Table of bulk modulus, volume per atom, transverse speed of sound and shear modulus for crystals of space group Cm

The table below lists the bulk modulus, volume per atom, transverse speed of sound and shear modulus of 17 crystals of space group Cm, all calculated with MACE-MPA-0 in MACE.

| crystal | bulk modulus (GPa) | volume per atom (Å³) | transverse speed of sound (km/s) | shear modulus (GPa) |
|---|---|---|---|---|
| Zr2HfTi3N6 | 254 | 10.86 | 4.210 | 132.92 |
| Zr3W3C5 | 246 | 12.54 | 3.605 | 138.43 |
| Hf2Ta3C5 | 238 | 12.29 | 1.957 | 49.66 |
| Zr2Ta3NbN3 | 234 | 14.35 | 2.841 | 89.31 |
| Co5NiPd | 193 | 11.69 | 3.218 | 96.57 |
| Co3NiCu2 | 179 | 11.29 | 3.104 | 85.63 |
| YSc4AlN6 | 169 | 11.67 | 5.274 | 125.27 |
| Y3ScGaInN6 | 121 | 13.14 | 3.160 | 61.05 |
| SiGeSN2 | 85 | 14.97 | 3.841 | 52.62 |
| Ca5CdO6 | 80 | 16.62 | 2.935 | 29.33 |
| Al2InBAs4 | 67 | 22.64 | 2.535 | 28.24 |
| Pt4Se3S5 | 56 | 22.01 | 1.750 | 22.68 |
| Al3InSe6 | 52 | 24.22 | 2.170 | 21.61 |
| MgZnSe2 | 49 | 25.51 | 2.206 | 19.61 |
| AlGa3GeSb2Te | 48 | 28.60 | 2.189 | 23.64 |
| AlGa2InSe6 | 45 | 24.59 | 1.882 | 18.05 |
| Ge2Sn2Te3Se | 26 | 29.68 | 1.470 | 12.77 |

The bulk modulus and the volume per atom tend to move in opposite directions: most crystals with a higher bulk modulus have a smaller volume per atom. The comparison of Zr3W3C5 with Co3NiCu2 runs against this pattern. Although Zr3W3C5 has a higher bulk modulus (246 GPa versus 179 GPa), its volume per atom of 12.54 Å³ is larger than that of Co3NiCu2 (11.29 Å³). Another case that runs against the tendency involves Zr2Ta3NbN3 and YSc4AlN6. The bulk modulus is higher for Zr2Ta3NbN3, at 234 GPa, than for YSc4AlN6, at 169 GPa, whereas the volume per atom is larger for Zr2Ta3NbN3 (14.35 Å³) than for YSc4AlN6 (11.67 Å³). Grouping the table shows a difference in volume per atom: a mean of 25.20 Å³ for the 5 crystals that contain selenium, and 15.05 Å³ for the rest.